### Table of maximum atomic spin moment and maximum gap near the Fermi level for point defects in crystals that contain oxygen

The table lists the maximum atomic spin moment and maximum gap near the Fermi level of 8 point defects in crystals that contain oxygen, calculated with PBE+D3(BJ) in SIESTA. The geometries were taken from a prior relaxation with PBEsol.

```
crystal    crystal structure                                      defect  max. spin moment of an atom (μB)  max. gap near the Fermi level (eV)
SrAu2O4               I4_1/a                Au vacancy, cell of 27 atoms                              0.52                               1.171
K2HgO2                I4/mmm                  Sb-doped, cell of 25 atoms                              0.41                               1.172
Mg3ZnO4                 Cmmm                  Ag-doped, cell of 32 atoms                              0.41                               1.854
Al2GaInO6                 R3                                     16.7% N                              0.63                               1.926
LaAl2BiO6              I-42m                La vacancy, cell of 39 atoms                              0.18                               2.523
Al4SnO8                 C2/m  Al vacancy (4-fold site), cell of 25 atoms                              0.61                               3.146
Ca3SiO5                  R3m                   N-doped, cell of 27 atoms                              0.58                               3.413
Si3CO8                    C2                  Al-doped, cell of 48 atoms                              0.23                               5.769
```

Extremes of maximum atomic spin moment: maximum 0.63 μB (Al2GaInO6 with 16.7% N), minimum 0.18 μB (the La vacancy in LaAl2BiO6). Within this set, the maximum gap near the Fermi level gives no useful indication of the maximum atomic spin moment.